## Crystals with the Heusler structure: Fermi velocity and density

We tabulate the Fermi velocity and density for 10 crystals with the Heusler structure. Every entry was calculated. The method is rSCAN, and the program is VASP.

| crystal | mean Fermi velocity (×10⁵ m/s) | density (g/cm³) |
|---|---|---|
| MgScCu2 | 5.387 | 5.1 |
| MgScAg2 | 5.551 | 6.3 |
| LiAlAg2 | 12.712 | 6.7 |
| MgZnAg2 | 13.935 | 7.7 |
| MnCo2Sb | 8.143 | 9.2 |
| MnPd2Sb | 6.668 | 9.7 |
| LiIn2Pt | 11.806 | 10.2 |
| MgScAu2 | 7.709 | 10.5 |
| CoAu2Sn | 5.116 | 13.5 |
| NiAu2Sn | 6.491 | 14.1 |

The highest density belongs to NiAu2Sn, with 14.1 g/cm³. The lowest belongs to MgScCu2, with 5.1 g/cm³. No clear link between the Fermi velocity and the density appears in this table.